## Crystals of space group P-42m: lattice parameter a and maximum zone-centre phonon frequency without LO shift

In the following table I have gathered the lattice parameter a and maximum zone-centre phonon frequency without LO shift of 6 crystals of space group P-42m, which were obtained from LDA calculations carried out in CP2K 2026.2.

```
crystal     a (Å)  max. phonon at Γ, no LO shift (cm⁻¹)
AlGaB2N4   3.9357                                   958
AlGaB2P4   4.8749                                   684
AlGaB2As4  5.1130                                   618
Si5GeSn2   5.6646                                   445
In4SbAsP2  6.0420                                   302
Tl5CuSe8   5.8056                                   202
```

At 958 cm⁻¹, the maximum zone-centre phonon frequency without LO shift of AlGaB2N4 is the highest in the table, whereas Tl5CuSe8 has the lowest maximum zone-centre phonon frequency without LO shift, with 202 cm⁻¹. There is a tendency in the table for a higher maximum zone-centre phonon frequency without LO shift to go together with a smaller lattice parameter a, even if not every crystal fits it. In4SbAsP2 does not follow this trend, however: its maximum zone-centre phonon frequency without LO shift is higher than that of Tl5CuSe8 (302 cm⁻¹ against 202 cm⁻¹), yet its lattice parameter a, 6.0420 Å, is larger than the 5.8056 Å of Tl5CuSe8. Among the 3 crystals that contain boron, the maximum zone-centre phonon frequency without LO shift averages 753 cm⁻¹, whereas the other crystals average 316 cm⁻¹. These calculations cannot tell whether every one of these crystals can be produced, and some of them are known only as hypothetical structures.